VASP 6.6.1 calculations with PBE gave the volume per atom and formation energy of the 9 crystals that contain gallium in the table. Unlike the other columns, the mean atomic mass is fixed by the formula alone.

| crystal | volume per atom (Å³) | mean atomic mass (u) | formation energy (eV/atom) |
|---|---|---|---|
| Ga3In5O12 (P1) | 11.6 | 48.76 | −1.606 |
| MgGa6Co6 (P6/mmm) | 13.4 | 61.25 | −0.201 |
| Sm2Ga2Fe15 (R-3m) | 13.6 | 67.25 | −0.025 |
| GaInCu2Pd2 (P-6m2) | 15.1 | 87.41 | −0.280 |
| AlGaIn2As3N (Pm) | 22.7 | 70.64 | −0.236 |
| Ga8As7P (Pm) | 23.3 | 69.58 | −0.353 |
| GaW4Te8 (F-43m) | 25.5 | 140.45 | −0.039 |
| Al2GaIn4As7 (R3m) | 27.0 | 79.10 | −0.298 |
| Al3Ga2Sb3As2 (Cm) | 27.4 | 73.55 | −0.241 |

The volume per atom ranges from 11.6 Å³ for Ga3In5O12 to 27.4 Å³ for Al3Ga2Sb3As2. On the whole, the mean atomic mass is higher for crystals whose volume per atom is larger.

The tendency fails for Ga8As7P compared with GaInCu2Pd2. Its volume per atom is larger (23.3 Å³ against 15.1 Å³), but its mean atomic mass is lower (69.58 u against 87.41 u). Averaged over the 4 crystals that contain arsenic, the volume per atom is 25.1 Å³, against 15.8 Å³ for the rest.